Poisson's ratio, Debye temperature and longitudinal speed of sound of crystals that contain magnesium

This table holds calculated values of the Poisson's ratio, Debye temperature and longitudinal speed of sound for 11 crystals that contain magnesium. All calculations used rigid-ion Morse and were run in LAMMPS 22 Jul 2025.

| crystal | Poisson's ratio | elastic Debye temperature (K) | longitudinal speed of sound (km/s) |
|---|---|---|---|
| Mg3ZnSiGeO8 (P3m1) | 0.37 | 416.4 | 6.1 |
| MgZn2O3 (P3m1) | 0.38 | 401.0 | 6.3 |
| MgZnO2 (P3m1) | 0.38 | 418.6 | 6.5 |
| MgO (wurtzite) | 0.39 | 466.3 | 7.4 |
| MgZnGe4O10 (Amm2) | 0.30 | 619.5 | 7.6 |
| MgZnO2 (P4/mmm) | 0.25 | 695.5 | 7.7 |
| MgZnO2 (P4/nmm) | 0.25 | 695.9 | 7.7 |
| Mg4Zn3O7 (R3m) | 0.25 | 711.2 | 7.9 |
| Mg5Zn2O7 (R-3m) | 0.25 | 745.0 | 8.2 |
| MgSc3ZnAlO8 (R3m) | 0.31 | 646.5 | 8.3 |
| MgAl2O4 (spinel) | 0.33 | 746.7 | 9.4 |

In most cases, the crystal with the higher Debye temperature has the lower Poisson's ratio. Compare MgAl2O4 and MgZnO2 (P4/mmm): MgAl2O4 has a higher Debye temperature, 746.7 K against 695.5 K, and still its Poisson's ratio of 0.33 is higher than the 0.25 of MgZnO2 (P4/mmm). Compare Mg5Zn2O7 (Debye temperature 745.0 K, Poisson's ratio 0.25) with MgAl2O4 (Debye temperature 746.7 K, Poisson's ratio 0.33): close in the first, clearly apart in the second.

Keep in mind that a calculation like this cannot tell whether each of these crystals can be made, and some are known only on paper.